Calculated formation energy and net spin moment per atom for crystals that contain zinc

Using VASP 6.6.1 and PBE+U, I worked out the formation energy and net spin moment per atom of 11 crystals that contain zinc. The results are gathered in the table. No calculation lies behind the mean atomic mass. The formula fixes it.

```
crystal                formation energy (eV/atom)  net moment per atom (μB)  mean atomic mass (u)
ZnCo2Ni9O16 (P-4m2)                         -1.16                      0.00                    35
Rb2ZnFe2O4 (C2/c)                           -1.52                      0.00                    46
K2Zn2Co4O7 (P4_2/mnm)                       -1.46                      0.00                    37
K2Zn4Fe2O7 (P4_2/mnm)                       -1.66                      0.00                    38
CsGdZnSe3 (Cmcm)                            -1.65                      0.00                    99
ZnCoNiF6 (P4_2nm)                           -2.44                      0.11                    33
MnZn7Ge4O16 (P-1)                           -1.92                      0.18                    38
NaVZnF6 (P4_2nm)                            -2.99                      0.22                    28
Rb3MnZn2F9 (P6_3/mmc)                       -2.88                      0.33                    41
CsMnZn3F9 (P-6c2)                           -2.73                      0.36                    40
CaZn3Cr4O12 (Im-3)                          -2.04                      0.40                    32
```

As a rule of thumb, the net spin moment per atom and the formation energy pull in opposite directions here: where the net spin moment per atom is larger, the formation energy tends to be lower. The rule does not hold for CaZn3Cr4O12 compared with NaVZnF6. Its net spin moment per atom is larger (0.40 μB versus 0.22 μB), but its formation energy is higher (-2.04 eV/atom versus -2.99 eV/atom). If I separate the 3 crystals that contain manganese from the others, their mean net spin moment per atom comes to 0.29 μB, compared with 0.09 μB.